Calculated volume per atom and density for crystals that contain zinc

We calculate the volume per atom and density of 7 crystals that contain zinc with PET-OMat-S+D3(BJ), running UPET, and collect the results in this table. We derive the mean atomic mass from the chemical formula, not from the calculations.

```
crystal            mean atomic mass (u)  volume per atom (Å³)  density (g/cm³)
Mg3ZnO4 (Cmmm)                    25.29                   9.5              4.4
MgZnF4 (I4_1/amd)                 27.61                  10.5              4.4
ZnSnN2 (P-4m2)                    53.03                  13.6              6.5
ZnCdBi4O12 (Pm)                   66.98                  14.1              7.9
Zn4SeS3 (P3m1)                    54.58                  20.3              4.5
Zn5TeSe4 (I-4m2)                  77.04                  23.7              5.4
MgZnTe2 (Pmn2_1)                  86.22                  30.6              4.7
```

The table's largest volume per atom belongs to MgZnTe2 (30.6 Å³), its smallest to Mg3ZnO4 (9.5 Å³). In most cases, a crystal whose mean atomic mass is higher also has a larger volume per atom. ZnCdBi4O12 breaks the pattern relative to Zn4SeS3. Its mean atomic mass is higher (66.98 u against 54.58 u), while its volume per atom is smaller (14.1 Å³ against 20.3 Å³).